What follows is a table of 13 sheets that contain gallium together with their mean nearest-neighbour distance and band gap, each value calculated with LDA in SIESTA.

```
crystal,form,mean nearest-neighbour distance (Å),band gap (eV)
GaCCl,2 layers,2.00,0.0
Ga3Se2S,single layer,2.39,2.3
Ga2S3,single layer,2.39,0.4
GaSe,4 layers,2.44,1.1
Ga6Te3Se2S,single layer,2.46,1.6
Ga3In3Se4S2,single layer,2.46,1.9
AlGa5Te3Se3,single layer,2.49,1.5
Al5GaTe2Se4,single layer,2.49,1.8
AlGaTeSe,single layer,2.50,1.7
Ga3In3Te2Se4,single layer,2.54,1.6
GaIn3Se4,single layer,2.57,1.7
GaBiTeSe2,single layer,2.75,0.3
GaCuI4,3 layers,2.77,0.0
```

Looking at the mean nearest-neighbour distance column, GaCuI4 stands at the top with 2.77 Å, whereas GaCCl, at 2.00 Å, has the smallest mean nearest-neighbour distance of the table. Within this set of crystals, the mean nearest-neighbour distance does not depend on the band gap in any evident manner.